# Overview of maximum gap near the Fermi level and change in volume per atom in point defects in crystals that contain potassium

This table collects 15 point defects in crystals that contain potassium. Their maximum gap near the Fermi level and change in volume per atom were calculated with GPAW at the PBE level.

| crystal | crystal structure | defect | max. gap near the Fermi level (eV) | change in volume (%) |
|---|---|---|---|---|
| KNaLi2Se2 | P4mm | Br-doped, cell of 24 atoms | 1.86 | 6.189 |
| K2AgAs | Cmcm | 25% Sn | 0.57 | 4.885 |
| KS | P-62m | 5.56% Br | 1.65 | 2.106 |
| KNaSe | Pnma | 12.5% Cd | 1.36 | 1.123 |
| KO | P-62m | N-doped, cell of 36 atoms | 0.81 | 0.789 |
| K2Te | Immm | Bi-doped, +1% biaxial strain in the (110) plane, cell of 24 atoms | 1.12 | 0.738 |
| K2PtCl4 | P4/mmm | S-doped, cell of 28 atoms | 1.10 | 0.570 |
| KZnP | P6_3/mmc | Ba-doped, −1% biaxial strain in the (0001) plane, cell of 24 atoms | 0.73 | -0.135 |
| K3Au3Sb2 | R-3m | Ge-doped, cell of 32 atoms | 0.48 | -0.266 |
| KAs4ClO6 | P6/mmm | Si-doped, cell of 36 atoms | 1.56 | -0.506 |
| K2MnTe2 | Ibam | 25% Sb | 0.30 | -0.728 |
| CsKGaAgF6 | F-43m | Rb-doped, cell of 40 atoms | 2.33 | -0.792 |
| CsK3Br4 | Im-3m | Cl-doped, cell of 32 atoms | 3.87 | -0.816 |
| KLuS2 | R-3m | 25% Sr | 2.07 | -3.422 |
| K2PtBr4 | P4/mmm | 25% Se, +2.4% biaxial strain in the (001) plane | 0.92 | -5.757 |

Of all entries, K2MnTe2 with 25% Sb has the smallest maximum gap near the Fermi level and Cl-doped CsK3Br4 the largest, at 0.30 eV and 3.87 eV respectively. The change in volume per atom does not follow the maximum gap near the Fermi level in any obvious pattern within this set.